### Computed density and mean nearest-neighbour distance for a set of crystals of space group P4/mmm

This table gives calculated density and mean nearest-neighbour distance for 8 crystals of space group P4/mmm. The method is r2SCAN, and the program is GPAW. Mean atomic masses are given by the formula of each crystal and are not results of the calculations.

```
crystal	density (g/cm³)	mean atomic mass (u)	mean nearest-neighbour distance (Å)
Ni3IrSi8	6.03	49.41	2.3487
Ca2SnPbO6	6.06	50.21	2.1947
YGa5Co	6.96	70.92	2.5947
GaCuSe2	6.60	72.80	2.6147
Ti2TaNbCu4	8.84	77.97	2.6606
TaNbMo6	10.90	106.19	2.7591
InAg	9.09	111.34	3.0570
SnPbTeS	6.79	121.39	3.0863
```

Crystals with a higher mean atomic mass mostly have a larger mean nearest-neighbour distance as well. The tendency does not hold for Ca2SnPbO6 and Ni3IrSi8. The mean atomic mass of Ca2SnPbO6 is higher (50.21 u against 49.41 u), but its mean nearest-neighbour distance is smaller (2.1947 Å against 2.3487 Å). The largest mean nearest-neighbour distance belongs to SnPbTeS (3.0863 Å), the smallest mean nearest-neighbour distance to Ca2SnPbO6 (2.1947 Å).